This report covers 8 crystals of space group P4/mmm. Their formation energy and mean nearest-neighbour distance were obtained from r2SCAN calculations carried out with VASP.

| crystal | formation energy (eV/atom) | mean nearest-neighbour distance (Å) |
|---|---|---|
| BaSrO4 | −2.1040 | 1.8770 |
| La2YAl3O9 | −3.6487 | 2.0204 |
| Na2TaNbO6 | −2.7647 | 2.1421 |
| SrHf2SnO6 | −3.1808 | 2.2198 |
| Nb2SiN | −0.2419 | 2.3890 |
| Al3Co | −0.2411 | 2.5204 |
| HgCdSe2 | −0.3677 | 2.8583 |
| AlCd7 | 0.0789 | 3.0827 |

There is a tendency in the table: a higher formation energy mostly comes with a larger mean nearest-neighbour distance. The tendency does not hold for BaSrO4 and SrHf2SnO6. The formation energy of BaSrO4 is higher, −2.1040 eV/atom compared with −3.1808 eV/atom, but its mean nearest-neighbour distance, 1.8770 Å, is smaller than that of SrHf2SnO6, 2.2198 Å.